### Young's modulus and longitudinal speed of sound of crystals that contain tellurium

Here we turn to 12 crystals that contain tellurium, whose Young's modulus and longitudinal speed of sound were calculated with PBEsol. All calculations were made in the unnamed plane-wave code, and the table below sets out the results.

```
crystal            Young's modulus (GPa)  longitudinal speed of sound (km/s)
GaIn3Te2S4 (Cm)                    29.98                               2.800
Cd4TeSe3 (P3m1)                    38.19                               3.425
Mg2Cd2TeSe3 (R3m)                  39.00                               3.761
GaInTe5 (I-4)                      40.21                               2.662
ZnHg3Te2SeS (Cm)                   43.37                               3.082
Mg2Zn2TeSe3 (R3m)                  50.01                               4.139
CdCu2SiTe3Se (Cm)                  62.28                               3.928
In2BiSbTe4 (C2/m)                  62.58                               3.224
Pb2TeSe (Pmmm)                     70.50                               3.215
Ge3TeSeS (Cm)                      77.60                               3.968
Be5CdTe6 (P31m)                    83.16                               4.317
SrMnTeO6 (P312)                   130.80                               5.857
```

The longitudinal speed of sound spans a range from 2.662 km/s for GaInTe5 up to 5.857 km/s for SrMnTeO6. On the whole, the longitudinal speed of sound is higher where the Young's modulus is higher. This is a tendency, not a strict law. Compare ZnHg3Te2SeS with Cd4TeSe3. The Young's modulus is 43.37 GPa for ZnHg3Te2SeS and 38.19 GPa for Cd4TeSe3, so that of ZnHg3Te2SeS is higher. Even so, the longitudinal speed of sound of ZnHg3Te2SeS, 3.082 km/s, is lower than that of Cd4TeSe3, 3.425 km/s. Pb2TeSe and Mg2Cd2TeSe3 also do not follow the tendency. With 70.50 GPa, the Young's modulus of Pb2TeSe is higher than the 39.00 GPa of Mg2Cd2TeSe3, while the longitudinal speed of sound of Pb2TeSe, 3.215 km/s, is lower than that of Mg2Cd2TeSe3, 3.761 km/s. Averaged over the 3 crystals that contain indium, the longitudinal speed of sound comes to 2.895 km/s, compared with 3.966 km/s for the rest.